Scope: 11 crystals that contain tantalum. Quantities: density and mean nearest-neighbour distance. Method: PET-OMat-S+D3(BJ), run in UPET 0.3.1. The column for mean atomic mass follows directly from each formula and involves no calculation of the crystal.

| crystal | mean atomic mass (u) | density (g/cm³) | mean nearest-neighbour distance (Å) |
|---|---|---|---|
| TaNbSb2 (Imm2) | 129.34 | 10.34 | 2.7741 |
| TaNbSb2 (Cc) | 129.34 | 10.33 | 2.7733 |
| YTaBr5Cl3 (P1) | 77.57 | 4.12 | 2.4855 |
| Ta2Cd2O7 (Fd-3m) | 63.52 | 8.12 | 2.0566 |
| YTaO4 (P2_1) | 55.64 | 7.78 | 2.0492 |
| MgTa2O6 (P4_2/mnm) | 53.58 | 7.71 | 1.9988 |
| TaGaCl8 (P2) | 53.43 | 3.15 | 2.2397 |
| TaNb2BiO10 (Amm2) | 52.55 | 4.83 | 1.9087 |
| TaNbO5 (I4mm) | 50.55 | 4.34 | 1.9200 |
| TaNb2AsO10 (Amm2) | 42.98 | 4.40 | 1.8291 |
| Na2TaNO6 (R32) | 33.69 | 3.91 | 1.6846 |

The extremes of density are 10.34 g/cm³ for TaNbSb2 (Imm2) and 3.15 g/cm³ for TaGaCl8. Most crystals with a higher mean atomic mass also show a higher density.

The tendency does not hold for YTaBr5Cl3 and MgTa2O6. Although YTaBr5Cl3 has the higher mean atomic mass, 77.57 u against 53.58 u, its density of 4.12 g/cm³ is lower than the 7.71 g/cm³ of MgTa2O6. Although the atoms of YTaBr5Cl3 are heavier than those of MgTa2O6, YTaBr5Cl3 has the lower density. Its volume per atom is 31.23 Å³, against 11.54 Å³ for MgTa2O6. Since density is mean atomic mass divided by volume per atom, this volume difference accounts for the result. The mean atomic mass of MgTa2O6, 53.58 u, is close to that of TaNb2BiO10, 52.55 u. Their densities differ clearly: 7.71 g/cm³ against 4.83 g/cm³.